Maximum atomic spin moment and gap between filled and empty levels in point defects in crystals that contain bismuth, calculated values

Below are 6 point defects in crystals that contain bismuth. For each, the table gives maximum atomic spin moment and gap between filled and empty levels as calculated with LDA in CP2K. Before these calculations, all structures had been relaxed with PBE+D3(BJ).

```
crystal	crystal structure	defect	max. spin moment of an atom (μB)	gap between filled and empty levels (eV)
MnBi2Te2Se2	Cm	S-doped, cell of 28 atoms	4.521	0.568
BiSbBr6	R3	Si-doped, cell of 32 atoms	0.397	0.286
BiF5	I4/m	F vacancy (1-fold site), cell of 23 atoms	0.266	0.280
BiSI	Pnma	P-doped, cell of 24 atoms	0.540	0.094
Bi3SbTe4Se2	R3m	Mn-doped, cell of 30 atoms	4.185	0.000
PbBi4Te7	P-3m1	Pb-on-Te antisite (site 4 of 4), cell of 36 atoms	0.635	0.000
```

There is no clear link between gap between filled and empty levels and maximum atomic spin moment here.